### Mean nearest-neighbour distance and longitudinal speed of sound for a set of crystals that contain iron

Calculations with PET-OMat-S in UPET gave the mean nearest-neighbour distance and longitudinal speed of sound of 10 crystals that contain iron, which are listed here. These calculations do not establish whether all of the crystals can be made. Some of them exist only on paper.

```
crystal           mean nearest-neighbour distance (Å)  longitudinal speed of sound (km/s)
Y3Sc3FeP2 (Amm2)                               2.7644                               4.991
In5Fe6Pb (Immm)                                2.6774                               3.876
FeNiPdPt (Pmmm)                                2.6539                               4.466
Mn3Ga2Fe3 (C2/m)                               2.5243                               5.281
AlFe (CsCl type)                               2.4899                               6.834
FeCoNi8PdPt (Pm)                               2.4604                               5.297
YFeNiSi2 (I-4m2)                               2.4333                               6.712
MnFe (CsCl type)                               2.4329                               6.288
Fe5Ni (P-6m2)                                  2.4098                               5.652
AlFe2BiO6 (R3)                                 1.9991                               6.133
```

Crystals with a higher longitudinal speed of sound tend to have a smaller mean nearest-neighbour distance. The tendency does not hold for AlFe and Fe5Ni. Although AlFe has the higher longitudinal speed of sound, 6.834 km/s compared with 5.652 km/s, its mean nearest-neighbour distance of 2.4899 Å is larger than the 2.4098 Å of Fe5Ni.

The tendency also fails for YFeNiSi2 relative to AlFe2BiO6. With a higher longitudinal speed of sound of 6.712 km/s compared with 6.133 km/s, YFeNiSi2 nevertheless shows a larger mean nearest-neighbour distance, 2.4333 Å against 1.9991 Å. The mean nearest-neighbour distance ranges from 1.9991 Å for AlFe2BiO6 to 2.7644 Å for Y3Sc3FeP2.